For 10 crystals of space group R-3m that contain mercury, the table shows the formation energy and density of states near the Fermi level. These were obtained from PBEsol calculations in VASP. The mean atomic mass depends only on the formula, not on the calculations.

| crystal | formation energy (eV/atom) | DOS within 0.2 eV of the Fermi level (states/eV per atom) | mean atomic mass (u) |
|---|---|---|---|
| Hg4Sb | 0.0691 | 0.370 | 185 |
| LuYHg6 | -0.4120 | 0.380 | 183 |
| Hg4As | 0.1637 | 0.469 | 175 |
| Hg4P | 0.2849 | 0.454 | 167 |
| HgPbTe2 | -0.1805 | 0.353 | 166 |
| HgPbSe2 | -0.2980 | 0.199 | 141 |
| Sr2AlCdHg4 | -0.3815 | 0.434 | 140 |
| ZnHgSe2 | -0.2363 | 0.422 | 106 |
| LiHg | -0.2953 | 0.320 | 104 |
| NiHgO2 | -0.6440 | 0.495 | 73 |

Of all crystals in the table, NiHgO2 has the highest density of states near the Fermi level, at 0.495 states/eV per atom. The lowest density of states near the Fermi level belongs to HgPbSe2, at 0.199 states/eV per atom. The density of states near the Fermi level does not follow the mean atomic mass in any clear way in this table. Along Hg4P 0.454 states/eV per atom, Hg4As 0.469 states/eV per atom, Hg4Sb 0.370 states/eV per atom, one element is replaced by the next one down its group. The density of states near the Fermi level follows no steady direction. For HgPbSe2 and Sr2AlCdHg4, the mean atomic mass is nearly the same, 141 u against 140 u. The density of states near the Fermi level differs clearly, 0.199 states/eV per atom against 0.434 states/eV per atom.